A table of elastic constant C11 and shear modulus for crystals of three elements

This table gathers 14 crystals of three elements and gives the elastic constant C11 and shear modulus of each, as SevenNet-0 predicts them in SevenNet.

```
crystal,C11 (GPa),shear modulus (GPa)
Co2PdSi6 (I4/mmm),160.50,15.00
TiMnO3 (R-3),247.58,49.22
YAgF4 (R-3m),124.73,20.60
Zr3CN2 (P-3m1),381.77,114.35
LiLaSb2 (P4/nmm),93.81,21.60
Al3AsN2 (P3m1),169.62,41.84
MnNiAs (half-Heusler),119.74,27.85
NbSi6C7 (R3m),354.58,102.78
Mn3Al3Co2 (P-6m2),155.12,38.16
SrRuO3 (P4/mbm),206.84,51.28
ZnHg2S3 (P3m1),74.21,15.17
BaPbS2 (R-3m),75.07,21.49
ScCuS2 (R-3m),78.48,13.58
MgPbSe2 (R-3m),86.15,26.82
```

Where the shear modulus is higher, the elastic constant C11 tends to be higher too. Compare MgPbSe2 with Co2PdSi6. The shear modulus is higher for MgPbSe2, 26.82 GPa against 15.00 GPa, and still the elastic constant C11 of MgPbSe2 is lower: 86.15 GPa against 160.50 GPa. Zr3CN2 has the highest shear modulus in the table, 114.35 GPa, while ScCuS2 has the lowest, 13.58 GPa. Among the crystals, 3 contain sulfur. Their mean shear modulus is 16.75 GPa, against 46.32 GPa for all the others.